The table below lists the lattice parameter c and minimum optical phonon frequency of 12 crystals of space group P6/mmm, which I calculated with PBE in SIESTA.

| crystal | c (Å) | min. optical phonon at Γ (cm⁻¹) |
|---|---|---|
| TaB2 | 3.31 | 399.80 |
| Li2La | 3.38 | 149.93 |
| HfB2 | 3.48 | 445.34 |
| ScB2 | 3.51 | 413.82 |
| LuB2 | 3.68 | 358.83 |
| YB2 | 3.84 | 353.18 |
| LaCu2 | 3.86 | 123.68 |
| LaZn3Si2 | 4.05 | 38.48 |
| InNi | 4.40 | 65.99 |
| LaAl3Ag2 | 4.42 | 84.58 |
| LaGa2 | 4.46 | 34.06 |
| BaLi5 | 4.90 | 69.72 |

HfB2 has the highest minimum optical phonon frequency in the table, at 445.34 cm⁻¹, and LaGa2 the lowest minimum optical phonon frequency, at 34.06 cm⁻¹. The data show an inverse link between lattice parameter c and minimum optical phonon frequency, although some crystals may not follow it. I find that HfB2 and TaB2 break the tendency. HfB2 has the larger lattice parameter c (3.48 Å to 3.31 Å), while its minimum optical phonon frequency, 445.34 cm⁻¹, is higher than that of TaB2, 399.80 cm⁻¹. I compared YB2 and LaCu2: the lattice parameter c is 3.84 Å for YB2 and 3.86 Å for LaCu2, nearly equal, while the minimum optical phonon frequency is 353.18 cm⁻¹ for YB2 and 123.68 cm⁻¹ for LaCu2.